## Point defects in crystals that contain oxygen: maximum gap near the Fermi level and maximum atomic spin moment

This table covers 13 point defects in crystals that contain oxygen. Their maximum gap near the Fermi level and maximum atomic spin moment were calculated with revTPSS using VASP. The crystal structures had been relaxed with PBEsol before these calculations.

```
crystal     crystal structure                                                               defect  max. gap near the Fermi level (eV)  max. spin moment of an atom (μB)
SrAs2O6                 P-31m                                           Sn-doped, cell of 27 atoms                                 3.5                              0.07
Si2GeO6                    C2                                         Ge vacancy, cell of 35 atoms                                 3.4                              0.74
Zr2HfGeO8                 I-4                                            N-doped, cell of 24 atoms                                 2.4                              0.51
LaYTa2O8                   P2                                    Ta interstitial, cell of 25 atoms                                 2.4                              0.36
LiTaO3                   Cmcm                                           Br-doped, cell of 30 atoms                                 2.4                              0.31
AlGa3O6                    Cm                           Ga vacancy (site 3 of 3), cell of 29 atoms                                 2.4                              0.64
ZrTiO4                  I-4m2  Zr vacancy, −1% biaxial strain in the (001) plane, cell of 29 atoms                                 2.2                              0.90
Li4GeO4                  Cmcm                                           Sb-doped, cell of 36 atoms                                 2.2                              0.20
SiGeO4                P-42_1m                                                              12.5% N                                 2.1                              0.56
SnSiO4                P-42_1m                                           Nb-doped, cell of 24 atoms                                 1.8                              0.75
SiGeN2O                    Cm                  N vacancy (next to 1 Ge and 2 Si), cell of 29 atoms                                 1.6                              0.17
Li8SnO6                   R-3                                                             6.25% Pb                                 1.4                              0.28
Mg2Zn2CdO5                R3m                           Zn vacancy (site 1 of 2), cell of 29 atoms                                 0.7                              0.38
```

The maximum gap near the Fermi level ranges from 0.7 eV for the Zn vacancy in Mg2Zn2CdO5 to 3.5 eV for Sn-doped SrAs2O6. Across these crystals, maximum gaps near the Fermi level and maximum atomic spin moments vary without evident connection.